Each of the 13 point defects in crystals that contain cobalt in this table has its density of states near the Fermi level and maximum atomic spin moment given, calculated with PBEsol in the unnamed code.

```
crystal       crystal structure                                                       defect  DOS within 0.4 eV of the Fermi level (states/eV per atom)  max. spin moment of an atom (μB)
CoRh                    WC type             5.56% Ni, +2% biaxial strain in the (0001) plane                                                       1.25                              1.94
CoAg                       R-3m                                   Ni-doped, cell of 32 atoms                                                       1.14                              1.78
FeCoB2                    I-4m2                                                     12.5% Cu                                                       0.56                              1.40
Al3CoNi2                  P-3m1  Ni-on-Al antisite (next to 2 Co and 6 Ni), cell of 36 atoms                                                       0.63                              0.31
FeCoNi6                  P4/mmm  Co-on-Ni antisite (next to 4 Fe and 8 Ni), cell of 32 atoms                                                       1.13                              2.77
In2CoAu2                   P3m1                   close pair of Cu dopants, cell of 30 atoms                                                       0.77                              1.02
Co3Rh                Cu3Au type                                   Au-doped, cell of 32 atoms                                                       1.34                              1.73
FeCo2Ge                 Heusler                                   Sn-doped, cell of 32 atoms                                                       1.11                              2.82
CoS2                       Pa-3                             N interstitial, cell of 25 atoms                                                       0.65                              0.00
VCo2Sn                  Heusler                                   Sb-doped, cell of 32 atoms                                                       1.09                              1.05
Sr2CoCu2S2O2             I4/mmm                                   Zn-doped, cell of 36 atoms                                                       0.29                              1.63
Co2Cu                      P2/m                                                     12.5% Pd                                                       1.12                              1.70
Co                          fcc                                                     6.25% Hf                                                       1.10                              1.70
```

The maximum atomic spin moment ranges from 0.00 μB for the N interstitial in CoS2 up to 2.82 μB for Sn-doped FeCo2Ge. Crystals with a larger maximum atomic spin moment mostly have a higher density of states near the Fermi level too.

Sn-doped FeCo2Ge and Au-doped Co3Rh go against this. Sn-doped FeCo2Ge has the larger maximum atomic spin moment, 2.82 μB to 1.73 μB, while its density of states near the Fermi level of 1.11 states/eV per atom is lower than the 1.34 states/eV per atom of Au-doped Co3Rh. Averaged over the 3 crystals that contain iron, the maximum atomic spin moment is 2.33 μB. Over the remaining ones it is 1.29 μB.